### Crystals that contain titanium and their calculated mean nearest-neighbour distance and formation energy

The mean nearest-neighbour distance and formation energy of 10 crystals that contain titanium, calculated at the BLYP level with Quantum ESPRESSO 7.5, are listed in the table. The values of the mean atomic mass are derived from the composition alone and are not results of the calculations.

```
crystal            mean atomic mass (u)  mean nearest-neighbour distance (Å)  formation energy (eV/atom)
TiB2 (P6/mmm)                      23.2                                 1.98                      -0.958
HfTiO4 (P-4m2)                     48.4                                 1.99                      -3.261
TiMoN2 (Pmm2)                      43.0                                 2.18                      -0.992
TiWN2 (Pmm2)                       64.9                                 2.18                      -0.942
TiC (rock salt)                    29.9                                 2.19                      -0.965
HfTi2CN2 (P-3m1)                   52.4                                 2.20                      -1.462
TiTa3C4 (Cmmm)                     79.8                                 2.24                      -0.784
Ti2PtSi2 (P4/mbm)                  69.4                                 2.50                      -0.712
Ti2IrSi2 (P4/mbm)                  68.8                                 2.51                      -0.742
Li2TiAl (Heusler)                  22.2                                 2.71                       0.000
```

With 2.71 Å, the mean nearest-neighbour distance of Li2TiAl is the largest in the set. The smallest mean nearest-neighbour distance, 1.98 Å, is calculated for TiB2. Crystals with a larger mean nearest-neighbour distance tend to show a higher formation energy as well. One counterexample is found in HfTi2CN2, whose mean nearest-neighbour distance is larger than that of TiB2 (2.20 Å against 1.98 Å) while its formation energy is lower (-1.462 eV/atom against -0.958 eV/atom). Although the mean nearest-neighbour distances of TiB2 and HfTiO4 are almost equal, at 1.98 Å and 1.99 Å, their formation energies differ markedly, at -0.958 eV/atom and -3.261 eV/atom.